Data for films with (010) faces that contain boron: calculated surface energy and mean nearest-neighbour distance

The table below lists the surface energy and mean nearest-neighbour distance of 10 films with (010) faces that contain boron. All values were calculated with MACE-MPA-0 in MACE 0.3.16.

```
crystal        crystal structure    film  surface energy (J/m²)  mean nearest-neighbour distance (Å)
ScNb2VB4(010)               Amm2   5.0 Å                   2.81                                2.034
MnFeB2(010)               Pmc2_1  12.1 Å                   2.74                                1.921
FeCoB(010)                  Pbcm   7.5 Å                   3.24                                2.062
Co2W2BP(010)              Pmn2_1  11.7 Å                   2.67                                2.226
NbWB2(010)                  Amm2   6.4 Å                   3.25                                2.065
CoNiB(010)                  Ima2   4.9 Å                   2.94                                2.010
LaBO3(010)                P2_1/m   5.1 Å                   1.08                                1.574
FeCoB2(010)                 Amm2   8.6 Å                   2.64                                1.929
TiNbB2(010)                 Amm2   6.5 Å                   3.12                                2.053
CuRuBC(010)                 Amm2   5.3 Å                   1.40                                1.861
```

Of the crystals listed, Co2W2BP(010) has the largest mean nearest-neighbour distance, at 2.226 Å, and LaBO3(010) has the smallest mean nearest-neighbour distance, at 1.574 Å. As a rule, crystals with a larger mean nearest-neighbour distance also have a higher surface energy, though the tendency is not strict. One exception is Co2W2BP(010). Its mean nearest-neighbour distance is larger than that of CoNiB(010) (2.226 Å against 2.010 Å), yet its surface energy is lower (2.67 J/m² against 2.94 J/m²).